# Longitudinal speed of sound, mean nearest-neighbour distance and Debye temperature for a set of crystals that contain zinc

For 9 crystals that contain zinc, the longitudinal speed of sound, mean nearest-neighbour distance and Debye temperature given below were obtained from MACE-MPA-0 calculations carried out in MACE. Of the quantities in the table, the mean atomic mass alone is fixed by the formula and is not a calculated result.

\begin{tabular}{lrrrrr}
\hline
crystal & structure & longitudinal speed of sound (km/s) & mean atomic mass (u) & mean nearest-neighbour distance (Å) & elastic Debye temperature (K) \\
\hline
ScZnAu6 & Cm & 3.05 & 161.52 & 2.90 & 142.4 \\
Y3Zn2Cu & P4/mmm & 4.28 & 76.84 & 3.06 & 280.5 \\
Zn12WMo & R-3m & 5.24 & 76.02 & 2.72 & 371.9 \\
ZnPtO2 & R-3m & 4.38 & 73.11 & 2.00 & 327.9 \\
Zn4TeSeS2 & P3m1 & 4.23 & 66.53 & 2.41 & 256.5 \\
ZnGaFe6 & P2/m & 5.48 & 58.77 & 2.50 & 402.4 \\
HfZnO3 & R-3 & 4.78 & 58.37 & 2.05 & 258.2 \\
ZnCd2CuGe2O8 & Pm & 4.35 & 44.79 & 2.00 & 350.8 \\
Zn5CdO6 & P3m1 & 5.36 & 44.61 & 2.02 & 346.7 \\
\hline
\end{tabular}

- The Debye temperature ranges from 142.4 K for ScZnAu6 to 402.4 K for ZnGaFe6.
- A higher longitudinal speed of sound is, for most entries, accompanied by a higher Debye temperature.
- HfZnO3 and ZnCd2CuGe2O8 run counter to this tendency. With 4.78 km/s, HfZnO3 has a higher longitudinal speed of sound than ZnCd2CuGe2O8 with 4.35 km/s, but a lower Debye temperature: 258.2 K compared with 350.8 K.